### Computed minimum direct gap, volume per atom and density of crystals that contain tungsten

The table lists the minimum direct gap, volume per atom and density of 14 crystals that contain tungsten, which we calculate with PBE+D3(BJ) in VASP 6.6.1. Unlike the other columns, the mean atomic mass depends only on the formula.

| crystal | minimum direct gap (eV) | volume per atom (Å³) | mean atomic mass (u) | density (g/cm³) |
|---|---|---|---|---|
| WO2 (R3m) | 1.508 | 11.567 | 71.95 | 10.3 |
| WMo2S6 (P3m1) | 1.562 | 17.237 | 63.12 | 6.1 |
| WMoS4 (Pm) | 1.595 | 17.276 | 68.01 | 6.5 |
| W3MoS8 (Imm2) | 1.518 | 17.378 | 75.33 | 7.2 |
| W4SeS7 (Cm) | 1.442 | 17.725 | 86.56 | 8.1 |
| W2SeS3 (R3m) | 1.457 | 17.938 | 90.47 | 8.4 |
| W2MoSe2S4 (P3m1) | 1.398 | 18.116 | 83.31 | 7.6 |
| WMo3Se4S4 (Pm) | 1.161 | 18.594 | 76.32 | 6.8 |
| W2Se3S (C2/m) | 1.277 | 19.260 | 106.11 | 9.1 |
| W3MoSe8 (Pmm2) | 1.050 | 19.837 | 106.60 | 8.9 |
| WSe2 (R3m) | 1.667 | 19.884 | 113.93 | 9.5 |
| W4TeSe7 (Pm) | 0.997 | 20.446 | 117.98 | 9.6 |
| WTeSe (P-3m1) | 1.358 | 21.984 | 130.14 | 9.8 |
| W2Te3Se (P-3m1) | 0.656 | 23.104 | 138.24 | 9.9 |

The density reaches its maximum for WO2 (10.3 g/cm³) and its minimum for WMo2S6 (6.1 g/cm³). Where the mean atomic mass is higher, the density is usually higher too. W3MoSe8 and WO2 run against this tendency: W3MoSe8 has the higher mean atomic mass of the two (106.60 u against 71.95 u), yet its density, 8.9 g/cm³, is lower than that of WO2, 10.3 g/cm³. The larger volume per atom of W3MoSe8 explains why it is less dense than WO2 despite its heavier atoms: the volume per atom is 19.837 Å³ for W3MoSe8 and 11.567 Å³ for WO2. The 8 crystals that contain sulfur have a mean density of 7.5 g/cm³, the others one of 9.7 g/cm³.